Shear modulus and Debye temperature for crystals that contain tellurium

14 crystals that contain tellurium are listed below with their shear modulus and Debye temperature. All values were calculated with r2SCAN+rVV10 in VASP 6.6.1.

| crystal | structure | shear modulus (GPa) | elastic Debye temperature (K) |
|---|---|---|---|
| ScTe | NiAs type | 39.0 | 296.1 |
| Cd3Te2Se | P-3m1 | 27.6 | 220.7 |
| Ge3Te2Se | P3m1 | 27.0 | 237.7 |
| EuTe | rock salt | 24.8 | 194.3 |
| VTe2 | Pa-3 | 44.7 | 290.3 |
| Tl2Te5 | I4/m | 14.4 | 143.4 |
| MgCdHgTe3 | P3m1 | 13.4 | 156.7 |
| HgPbTe2 | P4/mmm | 17.4 | 149.0 |
| PtTeSe | P3m1 | 34.2 | 218.4 |
| HgTe | zinc blende | 13.4 | 134.2 |
| MgSnTe2 | P4/mmm | 30.2 | 247.7 |
| HgCdTe2 | P4/mmm | 23.0 | 181.4 |
| CdTe | wurtzite | 13.2 | 155.7 |
| HgTe | wurtzite | 12.6 | 130.4 |

HgTe (wurtzite) sits at the bottom in Debye temperature with 130.4 K. ScTe sits at the top with 296.1 K. Where the shear modulus is higher, the Debye temperature is usually higher too. One case against the trend: for Tl2Te5 the shear modulus is 14.4 GPa and the Debye temperature is 143.4 K, for CdTe the shear modulus is 13.2 GPa and the Debye temperature is 155.7 K. The higher shear modulus here comes with the lower Debye temperature. Likewise, HgPbTe2 has a higher shear modulus than MgCdHgTe3 (17.4 GPa, 13.4 GPa), and still its Debye temperature of 149.0 K is lower than the 156.7 K found for MgCdHgTe3.